Listed below are 11 crystals that contain niobium with their density of states near the Fermi level, density and volume per atom, all calculated in SIESTA with PBEsol.

```
crystal,DOS within 0.2 eV of the Fermi level (states/eV per atom),density (g/cm³),volume per atom (Å³)
TaNb (P4/mmm),1.2,12.64,18.0
Nb2Pd (P4/nmm),0.8,9.73,16.6
NbAg (CsCl type),0.9,9.57,17.4
NbMo2CN2 (P3m1),0.3,8.70,10.3
ZrNbCN (P4/mmm),0.4,7.59,11.5
NbV2Zn (Ama2),1.6,7.58,14.3
NbCrCN (P3m1),0.2,7.45,9.5
NbN (wurtzite),0.3,6.86,12.9
Ti3Nb2N5 (I4/mmm),0.4,6.69,9.9
Ti3NbSi2Ge2 (Pmmm),0.6,5.94,15.3
NbO2 (rutile),0.5,5.91,11.7
```

Crystals with a larger volume per atom tend to have a higher density of states near the Fermi level, though not in every case. One exception is Nb2Pd. It has a larger volume per atom than NbV2Zn, 16.6 Å³ against 14.3 Å³, but a lower density of states near the Fermi level, 0.8 states/eV per atom against 1.6 states/eV per atom.